This table lists 8 point defects in crystals that contain tungsten with their distance to the site's neighbours, gap between filled and empty levels, substitution energy and change in volume per atom. All values were calculated with PBEsol in the unnamed plane-wave code.

```
crystal  crystal structure                      defect  mean distance to neighbours (Å)  gap between filled and empty levels (eV)  substitution energy (eV)  change in volume (%)
W2MoSi6               C222  Nb-doped, cell of 36 atoms                            2.626                                     0.000                     -0.33                   0.6
ZnWO4                 P2/c  Cl-doped, cell of 24 atoms                            2.278                                     0.259                      3.31                   6.6
BaWO4               I4_1/a   P-doped, cell of 24 atoms                            2.271                                     0.428                      6.05                   4.4
WMo2Si6               C222   P-doped, cell of 36 atoms                            2.606                                     0.000                      1.05                   0.0
WSi2                P6_222  Br-doped, cell of 27 atoms                            2.710                                     0.000                      5.09                   2.6
WPbO4               I4_1/a  Cl-doped, cell of 24 atoms                            2.367                                     0.342                      3.04                   4.7
WO3                P-42_1m   F-doped, cell of 32 atoms                            1.992                                     0.000                     -0.87                  -0.2
Mg3WN4              Pmn2_1   V-doped, cell of 32 atoms                            1.809                                     0.000                      1.49                  -1.0
```

Crystals with a larger gap between filled and empty levels mostly have a larger change in volume per atom as well, though the rule does not hold for every pair. Not every pair follows this. P-doped BaWO4 has a larger gap between filled and empty levels than Cl-doped ZnWO4, 0.428 eV against 0.259 eV, yet its change in volume per atom is smaller: 4.4 % against 6.6 %.

Neutral defects only are considered here. Their energies count atoms as exchanged with the pure elements.